Ionisation energy and band gap of films that contain rubidium, a worked exercise

Here 7 films that contain rubidium are set out with their ionisation energy and band gap. None of these figures is measured: each was computed with LDA in VASP.

```
crystal,crystal structure,film,ionisation energy (eV),band gap (eV)
RbF(001),rock salt,13.7 Å,6.08,5.2
RbLiO(11-20),P6_3/mmc,3.4 Å,2.10,1.0
CsRb2Cl3(110),–,"8 Å, Rb at the surface",5.83,4.2
RbGaF4(100),I-4m2,11.1 Å,8.76,4.9
RbFeMo2O8(10-10),P-3m1,9.7 Å,5.30,0.6
RbLaF4(11-20),R-3m,8.3 Å,7.29,6.0
RbBr(110),CsCl type,5.6 Å,5.49,3.7
```

As a general tendency, where the band gap is larger, the ionisation energy is higher too. Compare RbF(001) with RbGaF4(100). The band gap of RbF(001) is larger (5.2 eV against 4.9 eV), while its ionisation energy is lower (6.08 eV against 8.76 eV).